## Minimum direct gaps of crystals of space group P3

Using r2SCAN in GPAW, minimum direct gaps were calculated for 12 crystals of space group P3, and the table gives the results. Unlike the other columns, the mean atomic mass comes from the formula, not from the calculations.

| crystal | mean atomic mass (u) | minimum direct gap (eV) |
|---|---|---|
| ZrSi3O8 | 25.29 | 5.7 |
| Si2GePbO8 | 38.67 | 2.5 |
| Si3SnO8 | 27.58 | 4.3 |
| Zn6Te4SeS | 84.48 | 1.3 |
| Na2SnBiAsS6 | 58.27 | 1.7 |
| K2SnBiAsS6 | 61.20 | 1.8 |
| HfSi2GeO8 | 36.27 | 5.3 |
| Ti2GeSnO8 | 34.59 | 4.3 |
| ZrSi2GeO8 | 29.00 | 5.4 |
| HfTiSi2O8 | 34.21 | 4.8 |
| Tl2SnBiAsS6 | 91.25 | 1.4 |
| Si3GeO8 | 23.74 | 5.6 |

ZrSi3O8 shows the largest minimum direct gap here (5.7 eV), Zn6Te4SeS the smallest (1.3 eV). In most cases, the mean atomic mass is lower where the minimum direct gap is larger. HfSi2GeO8 runs against this: its minimum direct gap is larger than that of Si3SnO8 (5.3 eV against 4.3 eV), yet its mean atomic mass, 36.27 u, is higher than the 27.58 u of Si3SnO8. A mean minimum direct gap of 1.6 eV belongs to the 4 crystals that contain sulfur. For the remaining crystals it is 4.7 eV.